# Crystals of space group Fm-3m that contain oxygen: lattice parameter a, longitudinal speed of sound and elastic constant C12

Each row is one of 18 crystals of space group Fm-3m that contain oxygen. The columns give lattice parameter a, longitudinal speed of sound and elastic constant C12. Every value was calculated with MACE-MPA-0, using MACE.

```
crystal,a (Å),longitudinal speed of sound (km/s),C12 (GPa)
LiRePb2O6,8.02,3.53,68.76
Ba2TlRuO6,8.47,4.83,75.60
Ba2ZrPbO6,8.60,5.60,79.68
K2NbRuO6,8.00,7.46,80.85
Sr2ScRuO6,8.07,6.90,85.30
Mg6MnO8,8.51,8.51,86.51
Sr2ZnTeO6,8.07,5.86,88.88
Sr2FeBiO6,8.22,6.09,97.78
Ca2HfGeO6,7.86,6.65,99.34
La2AlFeO6,7.75,6.68,103.75
Sr2TiReO6,7.96,6.39,108.07
La2ScGaO6,7.97,6.03,109.70
Ba2TaGaO6,8.16,5.73,111.14
Ca2SiGeO6,7.38,8.90,115.74
Sr2HfSiO6,7.79,7.10,116.39
Ba2AlOsO6,8.00,5.76,122.35
Cd2SiSnO6,7.62,5.65,139.27
La2TiCuO6,7.89,6.17,164.01
```

The trend is negative. A larger lattice parameter a usually comes with a lower elastic constant C12. Ba2AlOsO6 and La2AlFeO6 form an exception. Ba2AlOsO6 has a larger lattice parameter a (8.00 Å against 7.75 Å). Its elastic constant C12 is higher all the same (122.35 GPa against 103.75 GPa). The lattice parameter a spans from 7.38 Å for Ca2SiGeO6 to 8.60 Å for Ba2ZrPbO6.